Below are the defect formation energy, outward shift of the neighbours and maximum shift of a host atom of 10 oxygen vacancies, all computed with MACE-MPA-0+D3(BJ) using MACE.

| crystal | crystal structure | defect | defect formation energy (eV) | mean outward shift of neighbours (Å) | max. shift of a host atom (Å) |
|---|---|---|---|---|---|
| Mg5ZnO6 | Cmmm | O vacancy (site 4 of 4), cell of 23 atoms | 6.23 | 0.0 | 0.29 |
| Ga4GeO8 | C2/m | O vacancy (next to 2 Ga and 1 Ge), cell of 25 atoms | 4.74 | 0.0 | 0.18 |
| LaScNb2O8 | I-4 | O vacancy (site 2 of 2), cell of 23 atoms | 5.14 | 0.0 | 0.30 |
| CdSnO3 | R32 | O vacancy (4-fold site), cell of 29 atoms | 3.66 | -0.2 | 0.53 |
| ZrHf2SnO8 | Pmmm | O vacancy (next to 3 Hf), cell of 23 atoms | 6.06 | 0.1 | 0.19 |
| ZrGeSn2O8 | I-4 | O vacancy (next to 2 Sn and 1 Zr), cell of 23 atoms | 3.55 | 0.0 | 0.46 |
| MgZn4O5 | R3m | O vacancy (site 1 of 5), cell of 29 atoms | 4.32 | -0.2 | 0.35 |
| CdH2O2 | P-3m1 | O vacancy, +1% biaxial strain in the (0001) plane, cell of 44 atoms | 3.93 | -1.1 | 1.14 |
| MgSn5O6 | Cm | O vacancy (site 2 of 3), cell of 35 atoms | 3.94 | 0.2 | 0.55 |
| K3TaNb2O9 | P4mm | O vacancy (site 5 of 6), cell of 29 atoms | 5.60 | 0.1 | 0.12 |

On the whole, the defect formation energy is lower where the maximum shift of a host atom is larger. One exception is the O vacancy in Mg5ZnO6 compared with the O vacancy in Ga4GeO8: a larger maximum shift of a host atom (0.29 Å against 0.18 Å), but a higher defect formation energy (6.23 eV against 4.74 eV). At 6.23 eV, the defect formation energy of the O vacancy in Mg5ZnO6 is the highest in the table. At 3.55 eV, that of the O vacancy in ZrGeSn2O8 is the lowest.

All defects are neutral. Their energies refer to atoms exchanged with the pure elements.